**Computed values of minimum direct gap, effective hole mass and effective electron mass for crystals that contain cadmium**

For 9 crystals that contain cadmium, the minimum direct gap, effective hole mass and effective electron mass were calculated with PBE+D3 in SIESTA, and the results are collected in the following table. Prior to these calculations, the structures had been relaxed with PBE. Unlike the other quantities, the mean atomic mass follows from the formula and is not a calculated result.

<table>
<tr><th>crystal</th><th>structure</th><th>minimum direct gap (eV)</th><th>hole mass (mₑ)</th><th>electron mass (mₑ)</th><th>mean atomic mass (u)</th></tr>
<tr><td>MgZn2CdO4</td><td>R3m</td><td>0.56</td><td>0.66</td><td>0.166</td><td>41</td></tr>
<tr><td>Cd3TeSeS</td><td>Imm2</td><td>0.59</td><td>0.18</td><td>0.070</td><td>96</td></tr>
<tr><td>Zn2Cd3TeSe4</td><td>Cm</td><td>0.71</td><td>0.18</td><td>0.069</td><td>91</td></tr>
<tr><td>Mg3Zn3Cd2O8</td><td>P3m1</td><td>0.72</td><td>0.80</td><td>0.190</td><td>39</td></tr>
<tr><td>ZnCdHgS3</td><td>Cm</td><td>0.80</td><td>0.24</td><td>0.096</td><td>79</td></tr>
<tr><td>AlInCdO4</td><td>R3m</td><td>1.04</td><td>3.01</td><td>0.206</td><td>45</td></tr>
<tr><td>MgZn2CdTe4</td><td>Pm</td><td>1.28</td><td>0.24</td><td>0.101</td><td>97</td></tr>
<tr><td>Cs2CdSnI6</td><td>P4/m</td><td>1.50</td><td>0.32</td><td>0.357</td><td>126</td></tr>
<tr><td>Mg4CdO5</td><td>Immm</td><td>2.65</td><td>1.87</td><td>0.297</td><td>29</td></tr>
</table>

Among the crystals listed, Mg4CdO5 has the largest minimum direct gap, at 2.65 eV, whereas the smallest minimum direct gap, 0.56 eV, belongs to MgZn2CdO4. In general, a larger effective electron mass is accompanied by a larger minimum direct gap, although the relation is not strict. Comparison of MgZn2CdO4 with Zn2Cd3TeSe4 shows a departure from this pattern. The effective electron mass of MgZn2CdO4 is larger (0.166 mₑ compared with 0.069 mₑ), whereas its minimum direct gap is smaller (0.56 eV compared with 0.71 eV). Another deviation is observed for Mg3Zn3Cd2O8 and MgZn2CdTe4. Of the two, the larger effective electron mass belongs to Mg3Zn3Cd2O8, at 0.190 mₑ against 0.101 mₑ, whereas the minimum direct gap of Mg3Zn3Cd2O8 is smaller, at 0.72 eV against 1.28 eV. Of the crystals listed, 5 contain zinc. Their mean minimum direct gap is 0.81 eV, against 1.45 eV for the others.